## Effective hole mass, band gap and formation energy in a set of crystals that contain arsenic

The table below lists the effective hole mass, band gap and formation energy of 16 crystals that contain arsenic, all calculated with rSCAN in GPAW.

```
crystal             hole mass (mₑ)  band gap (eV)  formation energy (eV/atom)
Al4AsP3 (I-42m)               0.34           1.74                     -0.7403
Al4AsP3 (Amm2)                0.35           1.67                     -0.7368
Al2AsP (Cm)                   0.35           1.77                     -0.7068
Al2AsP (R3m)                  0.30           1.72                     -0.7029
Al3As2P (Cmc2_1)              0.37           2.15                     -0.6820
Al4As3P (Amm2)                0.28           1.64                     -0.6736
AlAs (zinc blende)            0.26           1.80                     -0.6482
Mg3AsP (Cmme)                 0.53           0.84                     -0.6310
Mg3As2 (Pn-3m)                0.56           1.18                     -0.6225
Al6SbAs2P3 (P3m1)             0.29           0.67                     -0.5988
Ga2AsP (Cm)                   0.20           1.53                     -0.4847
Ga2AsP (R3m)                  0.17           1.41                     -0.4809
ZnAl2SiAs4 (I-42m)            0.26           1.62                     -0.4576
Ga5InAs6 (P3m1)               0.12           0.44                     -0.4316
ZnAlGaSiAs4 (I-4)             0.22           1.59                     -0.4129
ZnGa2SiAs4 (I-42m)            0.18           1.25                     -0.3702
```

In general, the formation energy goes down as the effective hole mass goes up, although not in every case. One case that goes against this is Mg3As2 compared with Al4AsP3 (I-42m). With an effective hole mass of 0.56 mₑ against 0.34 mₑ, Mg3As2 has the larger effective hole mass, but its formation energy of -0.6225 eV/atom is higher than the -0.7403 eV/atom of Al4AsP3 (I-42m). The same thing happens with Mg3AsP and Al2AsP (R3m). Even though Mg3AsP has the larger effective hole mass, at 0.53 mₑ versus 0.30 mₑ, its formation energy is higher: -0.6310 eV/atom for Mg3AsP and -0.7029 eV/atom for Al2AsP (R3m). The highest formation energy we found belongs to ZnGa2SiAs4, at -0.3702 eV/atom. The lowest belongs to Al4AsP3 (I-42m), at -0.7403 eV/atom. For the 5 crystals in the table that contain gallium, the mean formation energy comes to -0.4361 eV/atom. For all the others it is -0.6546 eV/atom.

These results do not tell us if all the crystals can be made in practice. Some of them have only been described on paper.